Electron affinity and ionisation energy of selected films with (100) faces

For 8 films with (100) faces I calculated electron affinity and ionisation energy with HSE06. The runs were done in VASP, and the results are in the table. Geometries come from an earlier relaxation with PBEsol.

```
crystal         crystal structure                     film  electron affinity (eV)  ionisation energy (eV)
Mg2SiSnN4(100)                I-4                   11.8 Å                    5.02                    5.74
GeO2(100)                P4_32_12                   10.0 Å                    4.67                    9.66
Ta2FeO6(100)             P4_2/mnm                    9.6 Å                    4.65                    6.58
Mg4ZnO5(100)                    –   9 Å, Mg at the surface                    4.04                    5.25
GaInAs2(100)                    –  12 Å, As at the surface                    3.73                    5.37
HfTiO4(100)                     –    8 Å, O at the surface                    3.26                    7.90
KGaF4(100)                  I-4m2                   11.2 Å                    2.98                   10.24
KHS(100)                   P2_1/m                    8.4 Å                    1.17                    5.16
```

- Electron affinity and ionisation energy show no clear relation in this table.
- Of all entries, KGaF4(100) has the highest ionisation energy, at 10.24 eV. KHS(100) has the lowest, at 5.16 eV.
- With electron affinity at 4.67 eV and 4.65 eV, GeO2(100) and Ta2FeO6(100) are almost equal there, yet their ionisation energy differs: 9.66 eV against 6.58 eV.